**Maximum zone-centre phonon frequency without LO shift and band gap across crystals of space group P-6m2 that contain oxygen**

The numbers in this table are calculated, not measured: maximum zone-centre phonon frequency without LO shift and band gap for 11 crystals of space group P-6m2 that contain oxygen, from PBEsol runs in VASP.

| crystal | max. phonon at Γ, no LO shift (cm⁻¹) | band gap (eV) |
|---|---|---|
| CsCdHCO3 | 1420 | 0.586 |
| KSrSiO3F | 1110 | 2.918 |
| LiO | 839 | 1.637 |
| Na2LiSbO4 | 792 | 0.000 |
| Al2CO | 754 | 1.788 |
| Ga2InCuO4 | 714 | 0.000 |
| TaVCO | 692 | 0.000 |
| LuGaIn2O6 | 681 | 1.449 |
| GaInBi2O6 | 664 | 1.276 |
| Mg3ZnO4 | 573 | 2.320 |
| Co2SO | 430 | 0.000 |

There is no obvious pattern linking maximum zone-centre phonon frequency without LO shift to band gap among these crystals.